Crystals that contain oxygen: mean nearest-neighbour distance, bulk modulus and elastic constant C44

The following table collects the mean nearest-neighbour distance, bulk modulus and elastic constant C44 for 10 crystals that contain oxygen. Every entry comes from a calculation with MACE-MPA-0 in MACE.

```
crystal     structure  mean nearest-neighbour distance (Å)  bulk modulus (GPa)  C44 (GPa)
LaCeTeO2         I4mm                                 2.60                63.7      30.25
BaSrO4           I422                                 1.93                84.1      11.96
BaSrHf6O12        R3m                                 2.14               121.2       6.58
LiScPb2O6       P-31m                                 2.10               123.4      53.74
Mg2SnO4        spinel                                 2.02               147.8      92.93
KScTi2O6        Fm-3m                                 2.09               182.0      84.56
LaTi2AuO6      P4/mmm                                 2.11               196.1      35.81
YTaSi2O8          I-4                                 1.75               202.0      65.93
HfGeO4           R-3m                                 2.09               218.8     179.88
HfNbGe2O8        P422                                 1.88               219.5      59.61
```

Comparing the columns, crystals with a higher bulk modulus mostly have a higher elastic constant C44 as well. Compare HfNbGe2O8 and Mg2SnO4. HfNbGe2O8 has the higher bulk modulus, 219.5 GPa against 147.8 GPa. But its elastic constant C44, 59.61 GPa, is lower than the 92.93 GPa of Mg2SnO4. The elastic constant C44 ranges from 6.58 GPa for BaSrHf6O12 up to 179.88 GPa for HfGeO4. A useful pair to look at is HfGeO4 and HfNbGe2O8. With a bulk modulus of 218.8 GPa and 219.5 GPa they are close, yet the elastic constant C44 is 179.88 GPa for HfGeO4 and 59.61 GPa for HfNbGe2O8.

Calculations like these do not show whether all of these crystals can be made, and some of them exist only on paper.